### Table: band gaps of crystals of space group Cm

For 15 crystals of space group Cm, the band gaps were calculated with PBE in PySCF. The results are given below. The crystal structures were relaxed with PBEsol before these calculations. No calculation is needed for the mean atomic mass, which is fixed by the formula.

\begin{tabular}{lrr}
\hline
crystal & mean atomic mass (u) & band gap (eV) \\
\hline
CdSnPbTe3 & 136.85 & 0.000 \\
Cd2Sn2Pb2TeSe5 & 116.59 & 0.000 \\
GeSnSb4S8 & 66.78 & 0.000 \\
GeSnSb4Te8 & 121.37 & 0.000 \\
Ge2Bi2Te4Se & 128.07 & 0.221 \\
Ge2SnTe3 & 107.80 & 0.254 \\
Ge6Te2Se3S & 80.00 & 0.331 \\
Cd3HgTe4 & 131.03 & 0.333 \\
Zn4Te2SeS & 78.47 & 0.443 \\
SnSeS & 76.58 & 0.451 \\
HfSiC2 & 57.65 & 0.844 \\
Al4AsP3 & 34.47 & 1.516 \\
Al3As2P & 43.63 & 1.532 \\
SrTaPbBiO6 & 78.07 & 2.020 \\
GaAl3N4 & 25.84 & 3.576 \\
\hline
\end{tabular}

A close match in mean atomic mass (78.47 u for Zn4Te2SeS, 78.07 u for SrTaPbBiO6) does not carry over to band gap, which is 0.443 eV for Zn4Te2SeS and 2.020 eV for SrTaPbBiO6. In general, a higher mean atomic mass goes with a smaller band gap in this table. One exception is Cd3HgTe4 compared with GeSnSb4S8. Its mean atomic mass of 131.03 u exceeds the 66.78 u of GeSnSb4S8, while its band gap of 0.333 eV is larger than the 0.000 eV of GeSnSb4S8. A mean band gap of 2.208 eV is found for the 3 crystals that contain aluminium. The other crystals average 0.408 eV.